Calculated lattice parameter a, formation energy and band gap of crystals of space group P2_13

Here are the calculated lattice parameter a, formation energy and band gap of 6 crystals of space group P2_13. Method: PBEsol, run in SIESTA.

| crystal | a (Å) | formation energy (eV/atom) | band gap (eV) |
|---|---|---|---|
| CoSi | 4.396 | −0.7176 | 0.00 |
| CoGe | 4.582 | −0.2440 | 0.00 |
| RuSi | 4.700 | −0.6839 | 0.24 |
| NaIO3 | 6.744 | −1.0038 | 3.06 |
| NaBrO3 | 6.632 | −0.7593 | 3.99 |
| NaClO3 | 6.521 | −0.8528 | 5.21 |

Of all crystals here, CoGe has the highest formation energy (−0.2440 eV/atom) and NaIO3 the lowest formation energy (−1.0038 eV/atom). Where the formation energy is higher, the lattice parameter a is usually smaller. Compare CoGe and CoSi. CoGe has a higher formation energy (−0.2440 eV/atom, against −0.7176 eV/atom for CoSi), but a larger lattice parameter a (4.582 Å, against 4.396 Å). Of the crystals, 3 contain oxygen. Their mean formation energy is −0.8720 eV/atom, against −0.5485 eV/atom for the others.